Calculated substitution energy and maximum gap near the Fermi level are given below for 14 point defects in crystals that contain sodium. All values were obtained with PBE using Quantum ESPRESSO 7.5.

```json
[
  {"crystal": "Na2ZnGeO4", "crystal structure": "C2/m", "defect": "In-doped, cell of 32 atoms", "substitution energy (eV)": 1.1, "max. gap near the Fermi level (eV)": 1.532},
  {"crystal": "Na3BN2", "crystal structure": "P2_1/c", "defect": "Si-doped, cell of 24 atoms", "substitution energy (eV)": 2.3, "max. gap near the Fermi level (eV)": 0.675},
  {"crystal": "Na2CaOF2", "crystal structure": "P4/mmm", "defect": "Li-doped, cell of 24 atoms", "substitution energy (eV)": -0.4, "max. gap near the Fermi level (eV)": 2.235},
  {"crystal": "NaBr", "crystal structure": "rock salt", "defect": "S-doped, cell of 32 atoms", "substitution energy (eV)": 3.1, "max. gap near the Fermi level (eV)": 3.419},
  {"crystal": "KNaTiF6", "crystal structure": "F-43m", "defect": "Cs-doped, cell of 36 atoms", "substitution energy (eV)": 0.1, "max. gap near the Fermi level (eV)": 4.809},
  {"crystal": "NaLiN2O6", "crystal structure": "R-3", "defect": "Cd-doped, cell of 40 atoms", "substitution energy (eV)": 3.5, "max. gap near the Fermi level (eV)": 2.533},
  {"crystal": "NaCuO2", "crystal structure": "C2/m", "defect": "Mg-doped, cell of 48 atoms", "substitution energy (eV)": -1.8, "max. gap near the Fermi level (eV)": 0.485},
  {"crystal": "NaLiNb2O6", "crystal structure": "R3", "defect": "Ti-doped, cell of 40 atoms", "substitution energy (eV)": 1.7, "max. gap near the Fermi level (eV)": 3.034},
  {"crystal": "NaCrO2", "crystal structure": "C2/m", "defect": "Cd-doped, cell of 32 atoms", "substitution energy (eV)": 3.5, "max. gap near the Fermi level (eV)": 0.720},
  {"crystal": "NaYF4", "crystal structure": "R-3m", "defect": "Sc-doped, cell of 24 atoms", "substitution energy (eV)": 0.9, "max. gap near the Fermi level (eV)": 5.973},
  {"crystal": "NaLi7O4", "crystal structure": "P-43m", "defect": "Ag-doped, cell of 48 atoms", "substitution energy (eV)": 2.3, "max. gap near the Fermi level (eV)": 3.413},
  {"crystal": "NaNbO3", "crystal structure": "R3c", "defect": "F-doped, cell of 30 atoms", "substitution energy (eV)": -0.6, "max. gap near the Fermi level (eV)": 1.954},
  {"crystal": "Na4AgCl5", "crystal structure": "Immm", "defect": "I-doped, cell of 30 atoms", "substitution energy (eV)": 0.9, "max. gap near the Fermi level (eV)": 2.641},
  {"crystal": "KNaTa2O6", "crystal structure": "P4/mmm", "defect": "W-doped, cell of 30 atoms", "substitution energy (eV)": 2.9, "max. gap near the Fermi level (eV)": 1.759}
]
```

The maximum gap near the Fermi level ranges from 0.485 eV for Mg-doped NaCuO2 to 5.973 eV for Sc-doped NaYF4. In this table there is no clear relation between the maximum gap near the Fermi level and the substitution energy. Averaged over the 3 crystals that contain fluorine, the maximum gap near the Fermi level is 4.339 eV, compared with 2.015 eV for the others.

All defects are taken as neutral. Their energies refer to exchange of atoms with the pure elements.